# Computed values for sheets that contain tin: mean nearest-neighbour distance, energy above the bulk and layer spacing

Below, 11 sheets that contain tin are compared by their mean nearest-neighbour distance, energy above the bulk and layer spacing, each calculated with PET-OMat-S+D3(BJ) as implemented in UPET 0.3.1.

```
crystal         form  mean nearest-neighbour distance (Å)  energy above the bulk (J/m²)  layer spacing (Å)
Sn3PbO4     2 layers                                 2.23                          0.55             4.8070
BaSnF4      2 layers                                 2.35                          0.29            10.7866
PtSnSe3S    4 layers                                 2.51                          0.52             5.3604
Zr2HfSnS8   2 layers                                 2.54                          0.40             5.7732
CdSnS2      2 layers                                 2.55                          0.33             7.6426
HfSn3S8     2 layers                                 2.57                          0.34             5.8602
SnS2        4 layers                                 2.58                          0.33             5.8229
Hf2SnSe3S3  2 layers                                 2.59                          0.40             5.9746
ZrSnSe2S2   2 layers                                 2.60                          0.39             5.9398
Sn4Se3S5    2 layers                                 2.62                          0.34             5.9657
HfSn2Se6    2 layers                                 2.70                          0.39             6.0724
```

In this set the layer spacing and the energy above the bulk pull in opposite directions: where the layer spacing is larger, the energy above the bulk is mostly lower. Hf2SnSe3S3 does not fit this tendency: its layer spacing is larger than that of SnS2 (5.9746 Å against 5.8229 Å), yet its energy above the bulk is higher (0.40 J/m² against 0.33 J/m²).